# Films with (010) faces that contain germanium, density of states near the Fermi level, work function and surface energy

This table holds the calculated density of states near the Fermi level, work function and surface energy of 11 films with (010) faces that contain germanium. The calculations were done in Quantum ESPRESSO 7.5 at the PBEsol level.

```
crystal,crystal structure,film,DOS within 0.2 eV of the Fermi level (states/eV per atom),work function (eV),surface energy (J/m²)
TiNbGe2(010),Cmmm,9.4 Å,0.69,3.842,1.26
CoCuSiGe(010),Pmc2_1,5.7 Å,0.76,4.146,1.72
TiGe2(010),Immm,5.3 Å,0.74,4.348,1.60
CoNiSiGe(010),Pmc2_1,11.7 Å,0.36,4.350,2.25
NiRuGe2(010),Pmc2_1,6.2 Å,0.60,4.376,2.73
Ge2Sn3Pb(010),Imm2,13.4 Å,0.26,4.403,0.71
Nb2GeS(010),Imm2,6.9 Å,0.49,4.520,2.43
TaW2Si4Ge2(010),Cm,4.6 Å,0.59,4.584,2.15
TaWSi3Ge(010),Amm2,4.6 Å,0.80,4.598,2.16
PdPtGe2(010),P2_1/m,5.5 Å,0.46,4.638,1.38
Ni2SiGe(010),P2_1/m,8.5 Å,0.42,4.796,1.92
```

NiRuGe2(010) has the highest surface energy of all entries (2.73 J/m²), while Ge2Sn3Pb(010) has the lowest (0.71 J/m²). For these crystals, the work function and the surface energy appear to be unrelated. NiRuGe2(010) and Ge2Sn3Pb(010) have nearly the same work function (4.376 eV and 4.403 eV), but clearly different values of the surface energy: 2.73 J/m² and 0.71 J/m².